This table collects calculated densities for 10 crystals of two elements, obtained with PBE as implemented in VASP. Unlike the other columns, the mean atomic mass follows from the formula alone and was not calculated.

```
crystal,density (g/cm³),mean atomic mass (u)
Al5P2 (C2),2.3,28.1
Tl4Te (P-43m),7.5,189.0
GaN (zinc blende),5.9,41.9
CsAg2 (P6/mmm),5.2,116.2
Ag2Cl3 (P-3m1),4.4,64.4
Be2S (Fmmm),2.0,16.7
Ag2I (antifluorite),6.5,114.2
GaO3 (I4/mmm),5.4,29.4
Be5H (P-62m),1.7,7.7
ZrMo3 (Cu3Au type),9.0,94.8
```

There is a tendency for the density to be higher where the mean atomic mass is higher. This does not hold for CsAg2 and GaN. The mean atomic mass of CsAg2 is higher (116.2 u against 41.9 u), while its density is lower (5.2 g/cm³ against 5.9 g/cm³). More room per atom explains the result: CsAg2 has 37.09 Å³ per atom and GaN only 11.76 Å³, so CsAg2 is the less dense crystal despite its heavier atoms. Among these crystals, the highest density belongs to ZrMo3, at 9.0 g/cm³, and the lowest to Be5H, at 1.7 g/cm³.